In what follows, 12 crystals that contain palladium are compared by their density of states near the Fermi level, volume per atom and maximum atomic spin moment, all calculated with PBEsol in Quantum ESPRESSO.

| crystal | structure | DOS within 0.2 eV of the Fermi level (states/eV per atom) | volume per atom (Å³) | max. spin moment of an atom (μB) |
|---|---|---|---|---|
| Ni2Pd | P-3m1 | 1.658 | 12.025 | 0.800 |
| CoPd | CsCl type | 1.635 | 12.917 | 2.025 |
| Ni3Pd | Cu3Au type | 1.618 | 11.537 | 0.743 |
| CoNiPd2 | Pmmm | 1.188 | 12.670 | 2.036 |
| Co3Ni2Pd | P3m1 | 1.053 | 11.256 | 1.856 |
| Co3PdPt3 | R3 | 0.992 | 13.217 | 1.958 |
| Fe6NiPd | P4/mmm | 0.947 | 11.744 | 2.733 |
| Fe3PdPt3 | R3 | 0.858 | 13.675 | 2.974 |
| SrFePdGe2 | I-4m2 | 0.769 | 18.564 | 2.042 |
| Fe3CoCuPd | Amm2 | 0.657 | 11.771 | 2.775 |
| Fe2CoNi4Pd | Pmmm | 0.624 | 11.191 | 2.859 |
| MnPdTe2 | P-3m1 | 0.517 | 21.228 | 3.592 |

Across the table, the density of states near the Fermi level is highest for Ni2Pd (1.658 states/eV per atom) and lowest for MnPdTe2 (0.517 states/eV per atom). As a rule, the maximum atomic spin moment tends to be smaller where the density of states near the Fermi level is higher.

For CoPd, the density of states near the Fermi level of 1.635 states/eV per atom exceeds the 1.053 states/eV per atom of Co3Ni2Pd, yet its maximum atomic spin moment is larger, 2.025 μB against 1.856 μB, contrary to the trend. For CoPd and Ni3Pd, the density of states near the Fermi level is close (1.635 states/eV per atom and 1.618 states/eV per atom), whereas the maximum atomic spin moment is not (2.025 μB and 0.743 μB). On average, the density of states near the Fermi level is 0.771 states/eV per atom for the 5 crystals that contain iron, against 1.237 states/eV per atom for the rest.